Below are the work function and density of states near the Fermi level of 8 films that contain silver. All values were calculated with PBE using Quantum ESPRESSO 7.5. The crystal structures were relaxed beforehand with PBEsol.

| crystal | crystal structure | film | work function (eV) | DOS within 0.2 eV of the Fermi level (states/eV per atom) |
|---|---|---|---|---|
| Cu2Ag3(0001) | – | 12 Å, Cu at the surface | 4.50 | 0.333 |
| Hf2Ag(001) | I4/mmm | 5.9 Å | 3.84 | 2.083 |
| ZnAg3(111) | Cu3Au type | 11.5 Å | 4.48 | 0.307 |
| Zn4Ni3Ag(010) | Cmmm | 18.0 Å | 4.42 | 0.423 |
| ScAg(110) | CsCl type | 7.2 Å | 3.55 | 1.173 |
| Ag2Au3Hg(11-20) | – | 9 Å, Hg at the surface | 4.46 | 0.317 |
| Ag2Au5(311) | – | 9 Å, Ag at the surface | 4.38 | 0.317 |
| Al3Ag(111) | Cu3Au type | 9.3 Å | 4.04 | 0.361 |

As a rough rule here, the higher the density of states near the Fermi level, the smaller the work function. Cu2Ag3(0001) and Ag2Au3Hg(11-20) go against this. The density of states near the Fermi level of Cu2Ag3(0001) is higher (0.333 states/eV per atom versus 0.317 states/eV per atom), but its work function, 4.50 eV, is larger than the 4.46 eV of Ag2Au3Hg(11-20).